# Maximum atomic spin moment and gap between filled and empty levels computed for point defects in crystals that contain silicon

The table lists maximum atomic spin moment and gap between filled and empty levels for 6 point defects in crystals that contain silicon, calculated with rSCAN in GPAW 26.7.0. Geometries come from a prior relaxation with PBE.

\begin{tabular}{lrrrr}
\hline
crystal & crystal structure & defect & max. spin moment of an atom (μB) & gap between filled and empty levels (eV) \\
\hline
Si3N4 & I-43d & Si vacancy, cell of 27 atoms & 0.27 & 0.434 \\
SiSnC2 & P6\_3mc & 25\% Bi & 0.26 & 0.325 \\
Si3Ge3N8 & C2 & N vacancy (site 1 of 4), cell of 27 atoms & 0.17 & 0.287 \\
SiO2 & I-42d & Ga-doped, +1\% biaxial strain in the (001) plane, cell of 24 atoms & 0.11 & 0.000 \\
Si3Ge4Sn & R3m & Ge vacancy (site 8 of 8), cell of 47 atoms & 0.00 & 0.000 \\
Si5Ge8Sn3 & Cm & Sn vacancy (site 2 of 3), cell of 31 atoms & 0.01 & 0.000 \\
\hline
\end{tabular}

Crystals with a larger maximum atomic spin moment mostly have a larger gap between filled and empty levels.